Ionisation energy and electron affinity of single layers

Each row is one of 9 single layers, and the columns give its ionisation energy and electron affinity as calculated with rVV10 using VASP 6.6.1.

| crystal | ionisation energy (eV) | electron affinity (eV) |
|---|---|---|
| SnS2 | 6.91 | 5.480 |
| ZrSeS | 6.08 | 5.277 |
| Sc4Te5Se | 5.35 | 4.932 |
| MnZnCl4 | 6.45 | 4.729 |
| SnSb2Te4 | 5.11 | 4.482 |
| MoSe2 | 5.45 | 4.054 |
| SnSe | 4.53 | 3.548 |
| SnO | 5.55 | 3.045 |
| PbO | 4.74 | 2.286 |

As a rule, the larger the electron affinity, the higher the ionisation energy, though not without exceptions. An exception is SnSb2Te4: its electron affinity is larger than that of SnO (4.482 eV against 3.045 eV), yet its ionisation energy is lower (5.11 eV against 5.55 eV). Start with the extremes: the ionisation energy is highest for SnS2, at 6.91 eV, and lowest for SnSe, at 4.53 eV.